## Effective electron mass and mean nearest-neighbour distance of crystals that contain boron

The table lists the effective electron mass and mean nearest-neighbour distance of 8 crystals that contain boron, calculated with PBEsol in CP2K 2026.2. Unlike the other columns, the mean atomic mass comes from the formula alone.

| crystal | electron mass (mₑ) | mean nearest-neighbour distance (Å) | mean atomic mass (u) |
|---|---|---|---|
| GaBAsP (R3m) | 0.302 | 2.10 | 46.61 |
| ScGa2BP4 (Pm) | 0.470 | 2.20 | 39.89 |
| B4SbAsP2 (Pmm2) | 0.289 | 2.03 | 37.73 |
| PbBPF10 (P-62m) | 1.189 | 1.62 | 33.77 |
| SrBPF10 (P-62m) | 0.691 | 1.61 | 24.57 |
| CaBPF10 (P-62m) | 0.752 | 1.60 | 20.91 |
| B3P2N (Cmc2_1) | 0.378 | 1.78 | 18.06 |
| AlBN2 (P3m1) | 0.493 | 1.65 | 16.45 |

PbBPF10 has the largest effective electron mass, 1.189 mₑ, and B4SbAsP2 the smallest, 0.289 mₑ. A larger mean nearest-neighbour distance tends to go with a smaller effective electron mass.

Compare ScGa2BP4 with B4SbAsP2: mean nearest-neighbour distance 2.20 Å against 2.03 Å, effective electron mass 0.470 mₑ against 0.289 mₑ. The mean nearest-neighbour distance of ScGa2BP4 is larger, and still its effective electron mass is larger. For the 3 crystals that contain fluorine, the mean effective electron mass is 0.877 mₑ. For the rest it is 0.386 mₑ. Similar mean nearest-neighbour distance does not mean similar effective electron mass: PbBPF10 and CaBPF10 have 1.62 Å and 1.60 Å, but 1.189 mₑ and 0.752 mₑ.

Such calculations leave open whether all of these crystals can be made. Several exist only on paper.